Computed change in volume per atom and distance to the site's neighbours across silicon-doped crystals

We report the change in volume per atom and distance to the site's neighbours of 10 silicon-doped crystals. The values were obtained from r2SCAN+D3(BJ)-ATM calculations in the unnamed plane-wave code.

\begin{tabular}{lrrrr}
\hline
crystal & crystal structure & defect & change in volume (\%) & mean distance to neighbours (Å) \\
\hline
Ba3SnO & Pm-3m & Si-doped, cell of 35 atoms & -0.81 & 3.80 \\
Zr3N4 & Fd-3m & Si-doped, cell of 28 atoms & 3.01 & 2.70 \\
HgTe & zinc blende & Si-doped, cell of 54 atoms & -1.30 & 2.46 \\
In2S3 & R-3c & Si-doped, cell of 30 atoms & -1.54 & 2.42 \\
ZrTa3C4 & Pm-3m & Si-doped, cell of 32 atoms & 3.06 & 2.42 \\
Ge & P6\_3/mmc & Si-doped, cell of 32 atoms & -0.43 & 2.41 \\
ZnS & R3m & Si-doped, cell of 40 atoms & 0.55 & 2.39 \\
ZnTe & zinc blende & Si-doped, cell of 32 atoms & -1.73 & 2.39 \\
Ga6AsP5 & Cm & Si-doped, cell of 36 atoms & -0.63 & 2.36 \\
ZnCu2GeS4 & Pmn2\_1 & Si-doped, cell of 32 atoms & -0.83 & 2.15 \\
\hline
\end{tabular}

The largest distance to the site's neighbours in the table belongs to Si-doped Ba3SnO, at 3.80 Å, and the smallest distance to the site's neighbours to Si-doped ZnCu2GeS4, at 2.15 Å. In this table, the change in volume per atom and the distance to the site's neighbours show no clear relation.